Calculations with PBE in GPAW 26.7.0 gave the surface energy and minimum direct gap of 11 films that contain tellurium, which are collected in the table.

| crystal | crystal structure | film | surface energy (J/m²) | minimum direct gap (eV) |
|---|---|---|---|---|
| BaTe(110) | rock salt | 22.6 Å | 0.503 | 1.332 |
| Ba4In2Te2S5(100) | P4/mbm | 12.7 Å | 0.368 | 2.123 |
| PtTeS(11-20) | P3m1 | 3.8 Å | 0.363 | 0.815 |
| MgTe(110) | zinc blende | 11.5 Å | 0.317 | 2.478 |
| KInTe2(101) | I4/mcm | 8.5 Å | 0.288 | 1.486 |
| In2Sb2Te5Se(010) | Cm | 6.4 Å | 0.232 | 0.821 |
| MgZnCd2Te4(010) | Cm | 4.6 Å | 0.185 | 2.214 |
| YCuTeO(11-20) | P3m1 | 6.0 Å | 0.168 | 1.676 |
| K2Te(111) | antifluorite | 4.8 Å | 0.142 | 2.090 |
| ZnCdHgTe3(010) | Imm2 | 4.6 Å | 0.140 | 1.586 |
| HgTe(10-10) | P3_221 | 10.9 Å | 0.132 | 0.903 |

Within this set, the minimum direct gap gives no clear indication of the surface energy.